**Calculated change in volume per atom, distance to the site's neighbours and substitution energy for point defects in crystals that contain iron**

This section reports calculated change in volume per atom, distance to the site's neighbours and substitution energy for 12 point defects in crystals that contain iron. All values come from SevenNet-0 calculations carried out in SevenNet 0.13.0.

| crystal | crystal structure | defect | change in volume (%) | mean distance to neighbours (Å) | substitution energy (eV) |
|---|---|---|---|---|---|
| FeCo | CsCl type | Sn-doped, cell of 32 atoms | 2.96 | 2.57 | 0.94 |
| FeNi3 | Cu3Au type | Au-doped, cell of 32 atoms | 1.98 | 2.59 | 0.74 |
| FeCo2Si | Heusler | Al-doped, cell of 32 atoms | 1.22 | 2.53 | 0.78 |
| Fe9Co7 | Pm-3m | Zn-doped, cell of 32 atoms | 1.00 | 2.51 | 0.21 |
| FeCu2SnS4 | Fmm2 | Bi-doped, cell of 32 atoms | 0.97 | 2.66 | 0.59 |
| FeRh | CsCl type | Ag-doped, cell of 32 atoms | 0.63 | 2.67 | 1.06 |
| V6FeNi | Pm-3 | Cr-doped, cell of 32 atoms | 0.38 | 2.62 | 0.23 |
| LaFeSi | P4/nmm | Mn-doped, cell of 24 atoms | 0.36 | 2.37 | 0.36 |
| Ti2InFe4As | R-3m | Pb-doped, cell of 32 atoms | 0.30 | 2.81 | 1.03 |
| Fe2CoGe | F-43m | Ni-doped, cell of 32 atoms | 0.19 | 2.48 | 0.01 |
| FeCo2Ni | P4/mmm | Cr-doped, cell of 32 atoms | −0.13 | 2.48 | −0.11 |
| Fe2B | I4/mcm | Ni-doped, cell of 24 atoms | −0.13 | 2.49 | 0.37 |

The substitution energy and the distance to the site's neighbours broadly rise together: entries whose substitution energy is higher mostly have a distance to the site's neighbours that is larger too. An exception is Sn-doped FeCo compared with Bi-doped FeCu2SnS4: although the substitution energy of Sn-doped FeCo is higher (0.94 eV against 0.59 eV), its distance to the site's neighbours is smaller (2.57 Å against 2.66 Å). In terms of distance to the site's neighbours, Pb-doped Ti2InFe4As (2.81 Å) and Mn-doped LaFeSi (2.37 Å) mark the two ends of the range.

All defects are taken as neutral, with energies referred to exchange of atoms with the pure elements.